**Table of formation energy and mean nearest-neighbour distance for crystals that contain hafnium**

This table holds calculated formation energy and mean nearest-neighbour distance for 14 crystals that contain hafnium, obtained with PBE in GPAW 26.7.0. The mean atomic mass was not a calculated result but followed from the formula.

```json
[
  {"crystal": "HfGe3Sn4 (P3m1)", "formation energy (eV/atom)": 0.239, "mean atomic mass (u)": 109, "mean nearest-neighbour distance (Å)": 2.6905},
  {"crystal": "Ce3HfO8 (P4/mmm)", "formation energy (eV/atom)": -3.374, "mean atomic mass (u)": 61, "mean nearest-neighbour distance (Å)": 2.3129},
  {"crystal": "ZrHfVRe3 (P6_3mc)", "formation energy (eV/atom)": -0.393, "mean atomic mass (u)": 147, "mean nearest-neighbour distance (Å)": 2.7576},
  {"crystal": "Zr2HfSiS8 (P-4m2)", "formation energy (eV/atom)": -0.979, "mean atomic mass (u)": 54, "mean nearest-neighbour distance (Å)": 2.4757},
  {"crystal": "ZrHfGe2S8 (Immm)", "formation energy (eV/atom)": -0.727, "mean atomic mass (u)": 56, "mean nearest-neighbour distance (Å)": 2.4473},
  {"crystal": "Zr3HfC4 (P-43m)", "formation energy (eV/atom)": -0.324, "mean atomic mass (u)": 63, "mean nearest-neighbour distance (Å)": 2.1931},
  {"crystal": "HfS2 (fluorite)", "formation energy (eV/atom)": -1.235, "mean atomic mass (u)": 81, "mean nearest-neighbour distance (Å)": 2.6988},
  {"crystal": "Mg2ZrHfO6 (R3)", "formation energy (eV/atom)": -3.108, "mean atomic mass (u)": 41, "mean nearest-neighbour distance (Å)": 2.0513},
  {"crystal": "Hf4SeS7 (R3m)", "formation energy (eV/atom)": -1.544, "mean atomic mass (u)": 85, "mean nearest-neighbour distance (Å)": 2.5707},
  {"crystal": "Hf2TiNiSi4 (Pm)", "formation energy (eV/atom)": -0.563, "mean atomic mass (u)": 72, "mean nearest-neighbour distance (Å)": 2.4813},
  {"crystal": "Hf2TiNbN4 (Pmn2_1)", "formation energy (eV/atom)": -1.481, "mean atomic mass (u)": 69, "mean nearest-neighbour distance (Å)": 2.1957},
  {"crystal": "ZrHfSO3 (Amm2)", "formation energy (eV/atom)": -2.849, "mean atomic mass (u)": 58, "mean nearest-neighbour distance (Å)": 2.1859},
  {"crystal": "Hf3P2S3 (P-62m)", "formation energy (eV/atom)": -1.140, "mean atomic mass (u)": 87, "mean nearest-neighbour distance (Å)": 2.5686},
  {"crystal": "ZrHfSi2Ge2 (C2)", "formation energy (eV/atom)": -0.506, "mean atomic mass (u)": 79, "mean nearest-neighbour distance (Å)": 2.6954}
]
```

Crystals with a larger mean nearest-neighbour distance mostly had a higher mean atomic mass as well. A counterexample was Zr2HfSiS8 compared with Zr3HfC4. Its mean nearest-neighbour distance of 2.4757 Å exceeded the 2.1931 Å of Zr3HfC4, but its mean atomic mass of 54 u was lower than the 63 u of Zr3HfC4. The tendency also failed for ZrHfSi2Ge2 and Hf3P2S3. Here ZrHfSi2Ge2 was the crystal with the larger mean nearest-neighbour distance, 2.6954 Å compared with 2.5686 Å, and still its mean atomic mass was lower than that of Hf3P2S3: 79 u against 87 u. At the top of the range in mean nearest-neighbour distance stood ZrHfVRe3 with 2.7576 Å, and at the bottom Mg2ZrHfO6 with 2.0513 Å.

The calculations gave no answer on whether each of these crystals can be made. Some have been described only on paper.